## Calculated volume per atom, elastic constant C33 and elastic constant C44 of crystals that contain tin

The following table holds 16 crystals that contain tin. For each of them the volume per atom, elastic constant C33 and elastic constant C44 were calculated with MACE-MPA-0, and the program used was MACE 0.3.16.

```
crystal,structure,volume per atom (Å³),C33 (GPa),C44 (GPa)
LiZnSn2,P-3m1,22.141,44.8,20.3
CaGe2Sn2,P-3m1,26.878,51.0,19.5
SiSn3Pb2,P3m1,34.972,54.5,8.9
Be2GeSnSb4,I-4,27.243,85.5,32.9
Cu2Ag2Au3Sn2,P3m1,17.986,106.8,1.7
Cu3AuSn4,P-3m1,20.454,122.5,28.9
MgSn2PbO6,R3,13.351,133.2,33.7
Si7Sn3,R3m,24.663,134.9,28.6
Ni6Sn2P,P-62m,13.355,139.7,34.4
Si12Sn3C,P3m1,21.294,140.0,29.8
GeSnS2,P4/mmm,22.723,148.9,14.2
HfSnO3,R3m,14.898,165.1,47.1
MgIn2SnO6,P-6m2,13.150,166.5,54.5
Sc2PdSnO6,P-6m2,12.762,192.2,55.1
SrNb2SnO6,P4/mmm,13.703,293.7,26.1
FeRe2SnC,P4/mmm,12.967,388.1,75.2
```

Of all the crystals in the table, FeRe2SnC has the highest elastic constant C33, 388.1 GPa, and LiZnSn2 the lowest, 44.8 GPa. Crystals with a larger volume per atom mostly have a lower elastic constant C33. One exception: GeSnS2 has a larger volume per atom than Cu2Ag2Au3Sn2 (22.723 Å³ against 17.986 Å³), while its elastic constant C33 is higher (148.9 GPa against 106.8 GPa). Likewise, Be2GeSnSb4 has a larger volume per atom than LiZnSn2 (27.243 Å³ and 22.141 Å³), while its elastic constant C33 is higher: 85.5 GPa for Be2GeSnSb4 and 44.8 GPa for LiZnSn2. A similar volume per atom does not guarantee a similar elastic constant C33. Sc2PdSnO6 has 12.762 Å³ and FeRe2SnC has 12.967 Å³, but their elastic constants C33 are 192.2 GPa and 388.1 GPa.